**Calculated defect formation energy and maximum shift of a host atom of silicon vacancies in crystals that contain silicon**

Using UPET with PET-OMat-S, the defect formation energy and maximum shift of a host atom were calculated for 10 silicon vacancies in crystals that contain silicon, and the results are collected below.

| crystal | crystal structure | defect | defect formation energy (eV) | max. shift of a host atom (Å) |
|---|---|---|---|---|
| WMoSi2 | P-6m2 | Si vacancy, cell of 35 atoms | 2.985 | 0.094 |
| NiRuSi | Pm | Si vacancy (site 2 of 4), cell of 23 atoms | 2.907 | 0.138 |
| Co7RuSi8 | R3 | Si vacancy (site 4 of 4), cell of 31 atoms | 2.405 | 0.100 |
| W4Si5Ge3 | Amm2 | Si vacancy (next to 1 Ge, 4 Si and 5 W), cell of 23 atoms | 2.336 | 0.188 |
| GdScSi2 | Amm2 | Si vacancy (site 2 of 2), cell of 27 atoms | 2.266 | 0.185 |
| Si7C | P-43m | Si vacancy (next to 4 Si), cell of 31 atoms | 2.039 | 0.465 |
| Ti3NbSi4 | Pmmm | Si vacancy (site 2 of 2), −1.2% biaxial strain in the (001) plane, cell of 31 atoms | 1.802 | 0.061 |
| Si5GeSn2 | Cm | Si vacancy (site 3 of 3), cell of 31 atoms | 1.653 | 0.678 |
| Si2GeC | Cm | Si vacancy (site 6 of 6), cell of 23 atoms | 1.367 | 0.494 |
| PdSi | Pnma | Si vacancy, cell of 31 atoms | 0.731 | 0.080 |

The maximum shift of a host atom and the defect formation energy of these crystals do not appear to be related in any systematic way. The defect energies refer to neutral defects and to atoms exchanged with the pure elements.